## Crystals that contain yttrium: effective hole mass, minimum direct gap and mean nearest-neighbour distance

The table below lists the effective hole mass, minimum direct gap and mean nearest-neighbour distance of 10 crystals that contain yttrium, all calculated with r2SCAN+D3(BJ)-ATM in the unnamed code.

```
crystal           hole mass (mₑ)  minimum direct gap (eV)  mean nearest-neighbour distance (Å)
YTaSi2O8 (I-4m2)           2.481                    4.070                               1.7128
YV2AlO8 (I-4)              1.719                    2.463                               1.7925
YV2GaO8 (I-4)              1.809                    2.279                               1.7971
YV2InO8 (I-4)              2.354                    2.525                               1.8177
LuYV2O8 (I-4)              2.149                    3.059                               1.8215
YNbO4 (C2/c)               1.828                    4.311                               1.9504
YAlGaInO6 (R3)             2.273                    3.606                               1.9616
YSc2AlN4 (Cm)              0.500                    1.715                               2.1368
YSc2In2N5 (R3m)            0.429                    2.087                               2.2946
Y2CdS4 (spinel)            0.564                    1.567                               2.6054
```

By and large, the larger the minimum direct gap, the larger the effective hole mass. YNbO4 and YV2InO8 go against this tendency. YNbO4 has the larger minimum direct gap (4.311 eV against 2.525 eV), yet its effective hole mass is smaller than that of YV2InO8: 1.828 mₑ compared with 2.354 mₑ. Some of these crystals exist only on paper, and calculations of this kind cannot show which of them can be made.